The following table gives the mean nearest-neighbour distance and maximum zone-centre phonon frequency without LO shift of 10 crystals of the CsCl type. Every value in it was calculated with RPBE in VASP.

\begin{tabular}{lrr}
\hline
crystal & mean nearest-neighbour distance (Å) & max. phonon at Γ, no LO shift (cm⁻¹) \\
\hline
CoB & 2.1594 & 334 \\
AlCo & 2.4875 & 320 \\
RuSi & 2.5535 & 216 \\
ZnCu & 2.6035 & 185 \\
AlIr & 2.6247 & 275 \\
MnZn & 2.6394 & 216 \\
ZnAu & 2.7906 & 121 \\
ZrRu & 2.8488 & 176 \\
ZrOs & 2.8566 & 174 \\
CaCd & 3.3972 & 131 \\
\hline
\end{tabular}

On the whole, crystals with a larger mean nearest-neighbour distance have a lower maximum zone-centre phonon frequency without LO shift, though the rule is not strict. Compare ZrOs and ZnAu. The mean nearest-neighbour distance is 2.8566 Å for ZrOs and 2.7906 Å for ZnAu, the maximum zone-centre phonon frequency without LO shift 174 cm⁻¹ and 121 cm⁻¹. Here the crystal with the larger mean nearest-neighbour distance has the higher maximum zone-centre phonon frequency without LO shift, contrary to the trend. ZnCu and AlIr have nearly the same mean nearest-neighbour distance (2.6035 Å and 2.6247 Å), but their maximum zone-centre phonon frequency without LO shift differs clearly: 185 cm⁻¹ against 275 cm⁻¹.